This report covers 12 crystals of space group P3m1. Their Fermi velocities were obtained from r2SCAN calculations carried out with GPAW. Unlike the other columns, the mean atomic mass needs no calculation. It follows from the formula.

<table>
<tr><th>crystal</th><th>mean Fermi velocity (×10⁵ m/s)</th><th>mean atomic mass (u)</th></tr>
<tr><td>PdTeSe</td><td>5.98</td><td>104</td></tr>
<tr><td>NiPtRu2</td><td>3.28</td><td>114</td></tr>
<tr><td>CoPtMo2</td><td>3.80</td><td>111</td></tr>
<tr><td>TaSiC2</td><td>3.40</td><td>58</td></tr>
<tr><td>MgGeSb2</td><td>3.19</td><td>85</td></tr>
<tr><td>AlWN2</td><td>2.39</td><td>60</td></tr>
<tr><td>AgSn</td><td>11.60</td><td>113</td></tr>
<tr><td>TiWN2</td><td>2.83</td><td>65</td></tr>
<tr><td>AuPdSnBi</td><td>9.50</td><td>158</td></tr>
<tr><td>RuPbAsP</td><td>5.07</td><td>104</td></tr>
<tr><td>InSn</td><td>10.20</td><td>117</td></tr>
<tr><td>GaGePbH</td><td>5.90</td><td>88</td></tr>
</table>

A higher mean atomic mass is usually found in the crystals with a higher Fermi velocity, although not in every case. An example that breaks the trend is GaGePbH, which has a higher Fermi velocity than NiPtRu2 (5.90 ×10⁵ m/s and 3.28 ×10⁵ m/s) but a mean atomic mass that is lower (88 u and 114 u). For the 3 crystals that contain tin, the Fermi velocity averages 10.43 ×10⁵ m/s, compared with 3.98 ×10⁵ m/s for all the others.